Films with (10-10) faces compared by work function and density of states near the Fermi level

Calculations with PBE, run in CP2K, provide the work function and density of states near the Fermi level of the 8 films with (10-10) faces in the table below. The crystal structures come from an earlier relaxation with LDA.

```
crystal,crystal structure,film,work function (eV),DOS within 0.2 eV of the Fermi level (states/eV per atom)
Ag2F(10-10),CdI2 type,10.0 Å,4.85,0.10
TaN(10-10),P-62m,11.9 Å,4.36,0.32
CuPtSn2(10-10),P-3m1,3.5 Å,4.35,0.43
AgAuSn2(10-10),P-3m1,3.7 Å,4.30,0.49
TiMoN2(10-10),P-3m1,12.2 Å,4.09,0.43
Hf3CN2(10-10),P-3m1,8.3 Å,3.86,0.35
Nb2CN(10-10),R-3m,3.6 Å,3.50,0.49
NbN(10-10),NiAs type,5.1 Å,3.40,0.76
```

The work function ranges from 3.40 eV for NbN(10-10) to 4.85 eV for Ag2F(10-10). The work function and the density of states near the Fermi level tend to move in opposite directions: a larger work function usually comes with a lower density of states near the Fermi level.

The tendency does not hold for AgAuSn2(10-10) and Hf3CN2(10-10). Although AgAuSn2(10-10) has a larger work function (4.30 eV against 3.86 eV), its density of states near the Fermi level is higher than that of Hf3CN2(10-10) (0.49 states/eV per atom against 0.35 states/eV per atom). Splitting the table, we find a mean work function of 3.84 eV for the 5 crystals that contain nitrogen and of 4.50 eV for all others.